## Change in volume per atom and distance to the site's neighbours of point defects in crystals that contain oxygen

This table covers 10 point defects in crystals that contain oxygen. Its columns give the change in volume per atom and distance to the site's neighbours. The numbers come from PBE+D3(BJ) calculations run in VASP 6.6.1.

```
crystal    crystal structure                                                             defect  change in volume (%)  mean distance to neighbours (Å)
ZnAu2SiO4              P-3m1                                                            6.25% N                 -4.92                            1.853
Sn3PbO4                 P4mm                                                           16.7% Ga                 -4.75                            2.136
Na2O            antifluorite                                         Li-doped, cell of 48 atoms                 -1.27                            2.252
SnO                   Pmn2_1                     25% F, −0.5% biaxial strain in the (010) plane                 -1.04                            2.422
SnPbO2                P4/nmm                     25% N, +1.6% biaxial strain in the (001) plane                 -0.99                            2.301
SrH4O3                Pmc2_1                                          Y-doped, cell of 32 atoms                 -0.57                            2.774
ZrO2               CdI2 type                                                            16.7% N                  0.09                            2.181
CdH2O2                 P-3m1                                         Tl-doped, cell of 45 atoms                  1.89                            2.443
LuScBr2O2               P4mm                                         Te-doped, cell of 24 atoms                  2.34                            3.374
LiHO                  P4/nmm  Pb-doped, −1% biaxial strain in the (001) plane, cell of 24 atoms                  6.48                            2.336
```

The change in volume per atom is largest for Pb-doped LiHO. Its value is 6.48 %. The change in volume per atom is smallest for ZnAu2SiO4 with 6.25% N. Its value is -4.92 %. The change in volume per atom and the distance to the site's neighbours tend to move together. Where the change in volume per atom is larger, the distance to the site's neighbours is usually larger too. A few crystals may not follow this. The trend has exceptions, and ZrO2 with 16.7% N and SnO with 25% F are one example. ZrO2 with 16.7% N has a larger change in volume per atom than SnO with 25% F (0.09 % versus -1.04 %). Still, the distance to the site's neighbours of ZrO2 with 16.7% N is smaller (2.181 Å versus 2.422 Å). Likewise, Pb-doped LiHO and Y-doped SrH4O3 do not fit the tendency. The change in volume per atom of Pb-doped LiHO, 6.48 %, is larger than the -0.57 % of Y-doped SrH4O3. Even so, Pb-doped LiHO has the smaller distance to the site's neighbours. Its value is 2.336 Å, while Y-doped SrH4O3 has 2.774 Å. Some crystals contain hydrogen. There are 3 of them. On average, their change in volume per atom is 2.60 %. For the others, the average is -1.51 %.